# Calculated mean nearest-neighbour distance, formation energy and minimum direct gap for crystals of space group P-6m2

For 6 crystals of space group P-6m2, the mean nearest-neighbour distance, formation energy and minimum direct gap given below were calculated with PBEsol+D3(BJ) using GPAW.

| crystal | mean nearest-neighbour distance (Å) | formation energy (eV/atom) | minimum direct gap (eV) |
|---|---|---|---|
| B4PN3 | 1.57 | -0.26 | 0.410 |
| MgCdSe2 | 2.60 | -0.77 | 0.675 |
| GaInS2 | 2.42 | -0.65 | 0.987 |
| CsBa2PI2 | 3.39 | -1.61 | 1.248 |
| CsBa2PBr2 | 3.29 | -1.73 | 1.265 |
| CsBa2PCl2 | 3.22 | -1.80 | 1.284 |

Comparing any two crystals, the one with the larger mean nearest-neighbour distance usually has the lower formation energy. The tendency does not hold for CsBa2PI2 and CsBa2PCl2. Although CsBa2PI2 has the larger mean nearest-neighbour distance, 3.39 Å compared with 3.22 Å, its formation energy of -1.61 eV/atom is higher than the -1.80 eV/atom of CsBa2PCl2.